**Calculated formation energy and maximum zone-centre phonon frequency without LO shift of crystals that contain aluminium**

The values in the table are the formation energy and maximum zone-centre phonon frequency without LO shift of 7 crystals that contain aluminium, each calculated with MACE-MPA-0 in MACE.

| crystal | formation energy (eV/atom) | max. phonon at Γ, no LO shift (cm⁻¹) |
|---|---|---|
| NbAlC2 (R-3m) | -0.018 | 638 |
| AlGaInSb3 (Cm) | -0.144 | 286 |
| AlFe3N4 (R3m) | -0.290 | 570 |
| NbAlN2 (P-3m1) | -1.012 | 652 |
| Sc6AlGaN8 (Pmm2) | -1.574 | 644 |
| Al2SnPbO6 (R32) | -2.109 | 726 |
| SrTiAl2O6 (Imm2) | -3.024 | 796 |

The formation energy and the maximum zone-centre phonon frequency without LO shift tended to move in opposite directions in this table. The tendency did not hold for NbAlC2 and AlGaInSb3. Although NbAlC2 had the higher formation energy, -0.018 eV/atom against -0.144 eV/atom, its maximum zone-centre phonon frequency without LO shift was higher (638 cm⁻¹ against 286 cm⁻¹). No crystal in the table exceeded the maximum zone-centre phonon frequency without LO shift of SrTiAl2O6, which came to 796 cm⁻¹, and none fell below the 286 cm⁻¹ of AlGaInSb3.